Below are the minimum direct gap, formation energy and volume per atom of 9 crystals that contain iodine. All values were calculated with PBEsol using GPAW.

| crystal | minimum direct gap (eV) | formation energy (eV/atom) | volume per atom (Å³) |
|---|---|---|---|
| Bi4PIO4 (C2/m) | 0.2 | −0.894 | 19.26 |
| CuAgI2 (P3m1) | 1.0 | −0.296 | 29.94 |
| Tl2IBr (P4/mmm) | 1.4 | −0.792 | 38.27 |
| Ca3H2I4 (I4/mmm) | 2.6 | −1.216 | 37.67 |
| NaMgHI2 (P2/m) | 3.1 | −0.904 | 25.61 |
| BaI2 (Pnma) | 3.2 | −2.039 | 40.75 |
| NaI (rock salt) | 3.6 | −1.435 | 32.85 |
| RbI (rock salt) | 3.8 | −1.661 | 48.61 |
| Cs3I2Br (C2/m) | 3.9 | −1.776 | 43.47 |

On the whole, the minimum direct gap goes down as the formation energy goes up, although some crystals may not fit the trend. A case that breaks the pattern is RbI next to BaI2. Its formation energy is higher, −1.661 eV/atom compared with −2.039 eV/atom, and still its minimum direct gap is larger, 3.8 eV compared with 3.2 eV. The formation energy barely separates Bi4PIO4 from NaMgHI2, at −0.894 eV/atom and −0.904 eV/atom, while the minimum direct gap does, at 0.2 eV and 3.1 eV.